I calculated the formation energy and band gap of 11 crystals of space group C2 with PBEsol, using GPAW 26.7.0, and collected the results in the following table. Whether each of these crystals can be made was not shown by these calculations, and a few of them exist only on paper.

```
crystal         formation energy (eV/atom)  band gap (eV)
HfSi2GeO8                          -2.5582           4.40
Rb2NaTi2AgO6                       -2.2223           2.35
Ta2Pb3O8                           -2.0078           2.86
CsRbPdBr3Cl3                       -1.2201           0.53
Ta3NbP4                            -1.0525           0.00
Ti2Si3Ge                           -0.6120           0.00
In3Cu5O4                           -0.4070           0.00
Al3GaAg4Te4Se4                     -0.3886           0.73
Fe6NiPtB8                          -0.3323           0.00
Ga2In4Sb3As3                       -0.1512           0.00
Zn2SnPbSb2As2                      -0.0002           0.00
```

I found that a higher formation energy usually went together with a smaller band gap. Al3GaAg4Te4Se4 and Ta3NbP4 went against this. With -0.3886 eV/atom, Al3GaAg4Te4Se4 had a higher formation energy than Ta3NbP4, which had -1.0525 eV/atom. Even so, the band gap of Al3GaAg4Te4Se4, 0.73 eV, was larger than that of Ta3NbP4, 0.00 eV.